# Calculated mean nearest-neighbour distance and surface energy of films that contain sulfur

For 7 films that contain sulfur, the mean nearest-neighbour distance and surface energy have been calculated with PBE, using Quantum ESPRESSO 7.5. The results are collected in the table below.

<table>
<tr><th>crystal</th><th>crystal structure</th><th>film</th><th>mean nearest-neighbour distance (Å)</th><th>surface energy (J/m²)</th></tr>
<tr><td>SnPb2S3(110)</td><td>I4/mmm</td><td>6.0 Å</td><td>2.652</td><td>0.081</td></tr>
<tr><td>Rb2S(111)</td><td>antifluorite</td><td>4.5 Å</td><td>3.397</td><td>0.147</td></tr>
<tr><td>SnPb4Se3S2(11-20)</td><td>R-3m</td><td>4.3 Å</td><td>2.752</td><td>0.164</td></tr>
<tr><td>CdS(10-10)</td><td>wurtzite</td><td>7.3 Å</td><td>2.487</td><td>0.308</td></tr>
<tr><td>Cd5HgS6(010)</td><td>Cm</td><td>18.9 Å</td><td>2.540</td><td>0.343</td></tr>
<tr><td>SiS2(110)</td><td>I-42d</td><td>12.0 Å</td><td>2.105</td><td>0.562</td></tr>
<tr><td>CuS(001)</td><td>Cmcm</td><td>13.7 Å</td><td>2.218</td><td>0.564</td></tr>
</table>

In general, the higher the surface energy, the smaller the mean nearest-neighbour distance, with some exceptions. This does not hold for Rb2S(111) and SnPb2S3(110). The surface energy is 0.147 J/m² for Rb2S(111) and 0.081 J/m² for SnPb2S3(110), while the mean nearest-neighbour distance is 3.397 Å and 2.652 Å, so the mean nearest-neighbour distance of Rb2S(111) is larger. The mean nearest-neighbour distance ranges from 2.105 Å for SiS2(110) to 3.397 Å for Rb2S(111).